Results for crystals that contain indium: volume per atom, density and effective electron mass

The table below lists the volume per atom, density and effective electron mass of 12 crystals that contain indium, as calculated with MS2 in GPAW.

| crystal | volume per atom (Å³) | density (g/cm³) | electron mass (mₑ) |
|---|---|---|---|
| AlIn2P3 (I-4m2) | 23.75 | 4.074 | 0.144 |
| InBP2 (P-4m2) | 17.66 | 4.410 | 0.336 |
| GaInP2 (P-4m2) | 23.07 | 4.436 | 0.105 |
| In3BP4 (P-43m) | 21.34 | 4.660 | 0.275 |
| In2CdS4 (spinel) | 23.07 | 4.835 | 0.141 |
| GaIn2AsP2 (Imm2) | 24.67 | 4.893 | 0.066 |
| InAlSb2 (P3m1) | 31.68 | 5.050 | 0.105 |
| ScAl2InN4 (P4mm) | 10.32 | 5.426 | 0.329 |
| InBO3 (R-3c) | 10.49 | 5.494 | 0.424 |
| InBN2 (P3m1) | 10.33 | 6.172 | 0.173 |
| InAgO2 (R-3m) | 14.68 | 7.203 | 0.307 |
| TaInPt (half-Heusler) | 19.71 | 13.785 | 0.331 |

The largest effective electron mass in this set belongs to InBO3 (0.424 mₑ), and the smallest effective electron mass belongs to GaIn2AsP2 (0.066 mₑ). In general, a larger volume per atom goes along with a smaller effective electron mass in these crystals, with some exceptions.

One exception is TaInPt compared with InBN2. Although the volume per atom of TaInPt is larger, at 19.71 Å³ against 10.33 Å³, its effective electron mass of 0.331 mₑ is larger than the 0.173 mₑ of InBN2. The comparison of InBP2 with ScAl2InN4 gives another exception. Although the volume per atom of InBP2 is larger at 17.66 Å³, against 10.32 Å³ for ScAl2InN4, its effective electron mass of 0.336 mₑ is larger than the 0.329 mₑ found for ScAl2InN4. The crystals ScAl2InN4 and InBN2 have nearly the same volume per atom (10.32 Å³ and 10.33 Å³) but clearly different values of effective electron mass, 0.329 mₑ and 0.173 mₑ respectively.